**Results of a calculation of Young's modulus and maximum zone-centre phonon frequency without LO shift for crystals of three elements**

We calculated the Young's modulus and maximum zone-centre phonon frequency without LO shift of 11 crystals of three elements with PBE+D3(BJ) as implemented in the unnamed plane-wave code, and the table that follows reports the values obtained.

<table>
<tr><th>crystal</th><th>structure</th><th>Young's modulus (GPa)</th><th>max. phonon at Γ, no LO shift (cm⁻¹)</th></tr>
<tr><td>Au2ICl</td><td>Amm2</td><td>24</td><td>231.06</td></tr>
<tr><td>NbMoSe4</td><td>Pmmn</td><td>83</td><td>322.75</td></tr>
<tr><td>NbSbS4</td><td>P2/m</td><td>70</td><td>333.21</td></tr>
<tr><td>Hf2CS2</td><td>I4/mmm</td><td>100</td><td>586.74</td></tr>
<tr><td>MgCdI4</td><td>C2/m</td><td>24</td><td>230.68</td></tr>
<tr><td>ZnCd3Se4</td><td>I-42m</td><td>40</td><td>195.15</td></tr>
<tr><td>VPtS4</td><td>P2/m</td><td>80</td><td>335.57</td></tr>
<tr><td>BiSbS3</td><td>R3m</td><td>61</td><td>273.97</td></tr>
<tr><td>Nb2SeS3</td><td>P3m1</td><td>55</td><td>387.11</td></tr>
<tr><td>TaSnSe4</td><td>P-3m1</td><td>63</td><td>269.45</td></tr>
<tr><td>VSnS4</td><td>P-3m1</td><td>63</td><td>377.57</td></tr>
</table>

As a rule, though not without exceptions, the crystals with a higher Young's modulus are also those with a higher maximum zone-centre phonon frequency without LO shift. Not all crystals follow the trend, as NbMoSe4 and Nb2SeS3 show. The Young's modulus is higher for NbMoSe4 (83 GPa versus 55 GPa), but the maximum zone-centre phonon frequency without LO shift of NbMoSe4, 322.75 cm⁻¹, is lower than that of Nb2SeS3, 387.11 cm⁻¹. If only the 6 crystals that contain sulfur are considered, the average Young's modulus is 72 GPa, whereas the other crystals give an average of 47 GPa.